For this exercise we calculated the mean nearest-neighbour distance, maximum zone-centre phonon frequency without LO shift and minimum optical phonon frequency of 12 crystals of three elements with PET-OMat-S, using UPET, and collected the results in the table.

```
crystal   structure  mean nearest-neighbour distance (Å)  max. phonon at Γ, no LO shift (cm⁻¹)  min. optical phonon at Γ (cm⁻¹)
Hf2MoC3      P6_3mc                               2.0725                                 677.8                            47.92
CoNiB          Fmmm                               2.1199                                 504.6                           127.68
SiSnP2         P3m1                               2.3512                                 490.6                            63.96
Ga2AsN        P-4m2                               2.1636                                 443.2                           106.49
AlCo8Mo3        R3m                               2.4536                                 401.0                           -46.91
Al4CuPt3         R3                               2.5810                                 340.7                            80.20
Ta2AlCu        Pmmm                               2.7757                                 336.9                            66.77
ZrNbCu2        Pmma                               2.6180                                 254.7                            37.09
Pd3PtGe4         Pm                               2.5136                                 229.4                            69.13
VCo4Ru5      P4/mmm                               2.5359                                 218.2                            73.77
ScPt2Sn     Heusler                               2.8657                                 191.5                            14.60
CdHg5Te6         C2                               2.7442                                 172.5                            20.25
```

Of the crystals in the table, Hf2MoC3 has the highest maximum zone-centre phonon frequency without LO shift, 677.8 cm⁻¹, and CdHg5Te6 has the lowest, 172.5 cm⁻¹. Crystals with a higher maximum zone-centre phonon frequency without LO shift mostly have a smaller mean nearest-neighbour distance, although this is a tendency rather than a strict rule. The tendency does not hold for Ta2AlCu and VCo4Ru5. The maximum zone-centre phonon frequency without LO shift of Ta2AlCu is higher, 336.9 cm⁻¹ against 218.2 cm⁻¹, but its mean nearest-neighbour distance, 2.7757 Å, is larger than that of VCo4Ru5, 2.5359 Å. Averaged over the 3 crystals that contain platinum, the maximum zone-centre phonon frequency without LO shift is 253.9 cm⁻¹. For the remaining crystals the average is 388.8 cm⁻¹.

In the table of phonon frequencies, a negative value stands for an imaginary frequency. Whenever one appears, the structure is not stable in this form.